Calculated values of outward shift of the neighbours and maximum shift of a host atom for point defects in crystals that contain nitrogen

For 9 point defects in crystals that contain nitrogen, the outward shift of the neighbours and maximum shift of a host atom were calculated with PET-OMAD-S using UPET 0.3.1. The results are given in the table below.

| crystal | crystal structure | defect | mean outward shift of neighbours (Å) | max. shift of a host atom (Å) |
|---|---|---|---|---|
| Al4Ga2As3N3 | P3m1 | As-on-N antisite (next to 4 Al), cell of 36 atoms | 0.4 | 0.542 |
| Ta5NbN6 | Cm | Ta vacancy (site 1 of 4), cell of 23 atoms | 0.2 | 0.255 |
| TiTa2Nb2N5 | I4/mmm | Ta vacancy, cell of 49 atoms | 0.0 | 0.123 |
| Hf3CN2 | P-3m1 | Hf vacancy (next to 6 N), cell of 23 atoms | 0.1 | 0.106 |
| Hf3C2N | I4/mmm | C vacancy, cell of 29 atoms | 0.1 | 0.098 |
| MoN | P6_3/mmc | Mo vacancy (site 2 of 2), cell of 31 atoms | 0.0 | 0.089 |
| Hf4C3N | R-3m | N vacancy, cell of 31 atoms | 0.0 | 0.042 |
| ZrHf3N4 | Pm-3m | Zr-on-Hf antisite, cell of 32 atoms | 0.0 | 0.037 |
| ZrHf4N5 | I4/m | N vacancy (next to 4 Hf and 2 Zr), cell of 29 atoms | 0.0 | 0.032 |

In most cases, a larger maximum shift of a host atom was accompanied by a larger outward shift of the neighbours. Compared with the C vacancy in Hf3C2N, the Ta vacancy in TiTa2Nb2N5 had a larger maximum shift of a host atom (0.123 Å against 0.098 Å) but a smaller outward shift of the neighbours (0.0 Å against 0.1 Å), contrary to the trend.